The densities of states near the Fermi level given here for 9 crystals that contain tin were calculated, with PBEsol+D3(BJ) as the method and GPAW 26.7.0 as the code. Before these calculations, the structures had been relaxed with PBE. Unlike the other columns, the mean atomic mass is simply worked out from the formula.

```json
[
  {"crystal": "SnC6 (P6/mmm)", "mean atomic mass (u)": 27.3, "DOS within 0.2 eV of the Fermi level (states/eV per atom)": 0.25},
  {"crystal": "ZnSn3O4 (Pm-3m)", "mean atomic mass (u)": 60.7, "DOS within 0.2 eV of the Fermi level (states/eV per atom)": 0.24},
  {"crystal": "SnP (I4mm)", "mean atomic mass (u)": 74.8, "DOS within 0.2 eV of the Fermi level (states/eV per atom)": 0.26},
  {"crystal": "Cu2AgSn (Ama2)", "mean atomic mass (u)": 88.4, "DOS within 0.2 eV of the Fermi level (states/eV per atom)": 0.27},
  {"crystal": "Li4Au2SnPb (R3m)", "mean atomic mass (u)": 93.5, "DOS within 0.2 eV of the Fermi level (states/eV per atom)": 0.26},
  {"crystal": "InCuAgSn (Pm)", "mean atomic mass (u)": 101.2, "DOS within 0.2 eV of the Fermi level (states/eV per atom)": 0.37},
  {"crystal": "Ag3Sn (Pmmn)", "mean atomic mass (u)": 110.6, "DOS within 0.2 eV of the Fermi level (states/eV per atom)": 0.29},
  {"crystal": "CdAg2Sn (P3m1)", "mean atomic mass (u)": 111.7, "DOS within 0.2 eV of the Fermi level (states/eV per atom)": 0.35},
  {"crystal": "CaHgSn2 (P4/mmm)", "mean atomic mass (u)": 119.5, "DOS within 0.2 eV of the Fermi level (states/eV per atom)": 0.52}
]
```

In most cases, the crystal with the higher mean atomic mass also has the higher density of states near the Fermi level. An example that does not fit is ZnSn3O4, whose mean atomic mass (60.7 u) is higher than that of SnC6 (27.3 u), although its density of states near the Fermi level (0.24 states/eV per atom) is lower than that of SnC6 (0.25 states/eV per atom).